All values in this table were calculated with PBEsol, using the unnamed plane-wave code. It covers the maximum zone-centre phonon frequency without LO shift, static permittivity, minimum optical phonon frequency and birefringence of 6 crystals of space group P31m.

```
crystal	max. phonon at Γ, no LO shift (cm⁻¹)	static relative permittivity	min. optical phonon at Γ (cm⁻¹)	birefringence, extraordinary less ordinary index
Al5GaN6	719.20	9	201.42	0.048
Al6PN5	714.84	11	195.75	0.086
Al6AsN5	711.62	12	168.55	0.091
Al5InN6	751.17	9	168.17	0.053
Be5CdTe6	489.24	9	53.52	0.023
Mg5CdTe6	257.67	8	34.08	0.023
```

Of all entries, Al6AsN5 had the highest static permittivity (12) and Mg5CdTe6 the lowest (8). As a rule, where the static permittivity was higher, the birefringence was higher too.